Below are the elastic constant C33, transverse speed of sound, elastic constant C13 and elastic constant C12 of 7 crystals of space group P4_2/mmc. Each value comes from an r2SCAN calculation carried out in the unnamed plane-wave code.

```
crystal  C33 (GPa)  transverse speed of sound (km/s)  C13 (GPa)  C12 (GPa)
ReW3           611                              2.69      189.6     192.18
NiO            495                              3.13      166.4      94.64
TaW3           505                              2.45      159.4     157.21
CuO            388                              1.98      139.2      88.14
PtSe           271                              1.55      106.6      48.56
PdSe           194                              1.40       89.7      44.24
SnSe           135                              1.14       29.5      17.91
```

The transverse speed of sound and the elastic constant C13 largely go together: a higher transverse speed of sound usually comes with a higher elastic constant C13. One exception is NiO, which has a higher transverse speed of sound than ReW3 (3.13 km/s against 2.69 km/s) but a lower elastic constant C13 (166.4 GPa against 189.6 GPa). Among these crystals, SnSe has the lowest transverse speed of sound, 1.14 km/s, and NiO the highest, 3.13 km/s.